**Computed mean nearest-neighbour distance, formation energy and density of selected crystals that contain tungsten**

The following 17 crystals that contain tungsten were calculated with LDA, using SIESTA. For each crystal the table shows the mean nearest-neighbour distance, formation energy and density.

| crystal | mean nearest-neighbour distance (Å) | formation energy (eV/atom) | density (g/cm³) |
|---|---|---|---|
| BaSrW2O8 (I-4) | 1.9238 | -3.06 | 6.71 |
| TiWO4 (P-42_1m) | 1.9504 | -2.89 | 7.73 |
| WSeO6 (Fm-3m) | 1.8079 | -1.19 | 6.00 |
| WTeS (P6_3mc) | 2.5137 | -0.54 | 9.48 |
| TiWTe4 (Cm) | 2.7262 | -0.26 | 8.30 |
| NbWMo2S8 (P-6m2) | 2.4048 | -1.28 | 5.86 |
| WMoP2Br2 (P-6m2) | 2.5236 | -0.27 | 7.91 |
| HfW3S4O4 (Cmmm) | 2.1265 | -1.74 | 8.86 |
| NbW3 (Cu3Au type) | 2.8387 | 0.52 | 16.54 |
| Zr2TaWSi4 (Pm) | 2.5337 | -0.60 | 8.81 |
| W2MoSiC2 (Amm2) | 2.2308 | -0.08 | 12.06 |
| NbW2MoS8 (P-6m2) | 2.4071 | -1.18 | 6.55 |
| V3W2C5 (I-4m2) | 1.9537 | 0.27 | 8.29 |
| WMo3Se2S6 (Cm) | 2.4113 | -1.04 | 6.44 |
| Nb3W (Fm-3m) | 2.7874 | -0.03 | 11.52 |
| WSnSe4 (Pmn2_1) | 2.5387 | -0.28 | 7.32 |
| Ta5NbW6 (Cm) | 2.7173 | -0.08 | 17.95 |

Looking at the formation energy column, the largest value is 0.52 eV/atom for NbW3 and the smallest is -3.06 eV/atom for BaSrW2O8. Crystals with a higher formation energy mostly have a larger mean nearest-neighbour distance as well, though this is a tendency and not a strict rule. V3W2C5 and Zr2TaWSi4 go against this trend. V3W2C5 has the higher formation energy of the two (0.27 eV/atom against -0.60 eV/atom), yet its mean nearest-neighbour distance (1.9537 Å) is smaller than that of Zr2TaWSi4 (2.5337 Å). If we separate out the 4 crystals that contain oxygen, their mean formation energy comes to -2.22 eV/atom, against -0.37 eV/atom for the rest. WSeO6 and NbW2MoS8 have nearly the same formation energy (-1.19 eV/atom and -1.18 eV/atom) but clearly different mean nearest-neighbour distances: 1.8079 Å and 2.4071 Å.